UPET was used with PET-OMat-S to calculate the density and mean nearest-neighbour distance of the 10 crystals of space group Pnma that contain oxygen tabulated below. Unlike the other columns, the mean atomic mass comes straight from the composition and involves no calculation of the crystal.

```
crystal  density (g/cm³)  mean nearest-neighbour distance (Å)  mean atomic mass (u)
LiMgPO4              2.9                               1.7070                    18
LiNiPO4              3.8                               1.7052                    23
ScAlO3               4.2                               1.9418                    24
Ca2SiO4              2.9                               1.8468                    25
SrCaO2               4.1                               2.3661                    40
LaMnO3               6.3                               2.0526                    48
GdScO3               6.5                               2.1423                    50
SrSnO3               6.1                               2.1791                    51
CdSnO3               7.3                               2.1340                    56
BiBrO                7.3                               2.4857                   102
```

There is a broad tendency for a larger mean nearest-neighbour distance to go with a higher mean atomic mass. The trend does not hold for SrCaO2 and CdSnO3. Although SrCaO2 has the larger mean nearest-neighbour distance of the two (2.3661 Å versus 2.1340 Å), its mean atomic mass of 40 u is lower than that of CdSnO3 (56 u). BiBrO has the largest mean nearest-neighbour distance of all entries, at 2.4857 Å. At the other end is LiNiPO4, with 1.7052 Å.